Table of density and maximum zone-centre phonon frequency without LO shift for crystals of space group P-3m1 that contain sulfur

Listed here are 9 crystals of space group P-3m1 that contain sulfur together with their density and maximum zone-centre phonon frequency without LO shift. All values were obtained from r2SCAN+rVV10 calculations carried out in the unnamed plane-wave code.

```
crystal   density (g/cm³)  max. phonon at Γ, no LO shift (cm⁻¹)
W2SeS3                8.0                                   437
NbPt3S8               6.6                                   349
Pt2SnS6               6.4                                   368
PtSnS4                5.8                                   363
Hf3NbS8               5.7                                   344
In2Ge2S5              4.5                                   327
Nb2SnS6               4.4                                   391
NbSn3S8               4.3                                   341
TiSnS4                3.8                                   379
```

The maximum zone-centre phonon frequency without LO shift and the density of these crystals show no evident connection. The highest density belongs to W2SeS3 (8.0 g/cm³), the lowest to TiSnS4 (3.8 g/cm³).